The 7 crystals of space group Cmcm that contain boron in the table come with their Fermi velocity, lattice parameter b and lattice parameter c. These are LDA results from SIESTA.

```
crystal  mean Fermi velocity (×10⁵ m/s)  b (Å)  c (Å)
HfB                                 4.1  8.994   3.18
NbB                                 6.0  8.648   3.14
TaB                                 6.7  8.589   3.13
WB                                  6.8  8.409   3.07
MoB                                 6.0  8.425   3.06
TiB                                 3.8  8.362   3.02
NiB                                 4.6  7.244   2.95
```

Crystals with a larger lattice parameter b mostly have a larger lattice parameter c as well. MoB breaks the pattern when set beside WB. Its lattice parameter b is larger (8.425 Å against 8.409 Å). Its lattice parameter c, however, is smaller (3.06 Å against 3.07 Å). The lattice parameter c ranges from 2.95 Å for NiB to 3.18 Å for HfB.